### Oxygen vacancies in crystals that contain oxygen: gap between filled and empty levels, outward shift of the neighbours and maximum shift of a host atom

The gap between filled and empty levels, outward shift of the neighbours and maximum shift of a host atom given here for 9 oxygen vacancies in crystals that contain oxygen are calculated values (PBE, VASP 6.6.1).

```
crystal    crystal structure                                      defect  gap between filled and empty levels (eV)  mean outward shift of neighbours (Å)  max. shift of a host atom (Å)
ZnO                 P4_2/mnm                 O vacancy, cell of 31 atoms                                      1.68                                  −0.2                          0.217
NbAlPb2O6             P4/mmm  O vacancy (next to 2 Al), cell of 29 atoms                                      0.00                                   0.3                          0.258
ZnCdO2                  P3m1  O vacancy (next to 4 Zn), cell of 31 atoms                                      0.00                                   0.0                          0.296
NaInSO                  Pmm2                 O vacancy, cell of 31 atoms                                      0.63                                   0.1                          0.324
TaNbO5                  Pmm2   O vacancy (site 2 of 7), cell of 27 atoms                                      0.00                                   0.1                          0.357
SiO2                      C2   O vacancy (site 3 of 5), cell of 23 atoms                                      4.73                                  −0.2                          0.387
WMoO6                   P4mm   O vacancy (next to 1 W), cell of 31 atoms                                      0.00                                   0.5                          0.471
CuAuO                   Cmme                 O vacancy, cell of 23 atoms                                      0.57                                  −0.4                          0.476
Al3InO6                   R3   O vacancy (4-fold site), cell of 39 atoms                                      2.55                                  −0.1                          0.540
```

A larger outward shift of the neighbours is mostly accompanied by a smaller gap between filled and empty levels in this table. The O vacancy in Al3InO6 and the O vacancy in CuAuO do not follow this trend. The O vacancy in Al3InO6 has the larger outward shift of the neighbours (−0.1 Å against −0.4 Å), but its gap between filled and empty levels is larger (2.55 eV against 0.57 eV).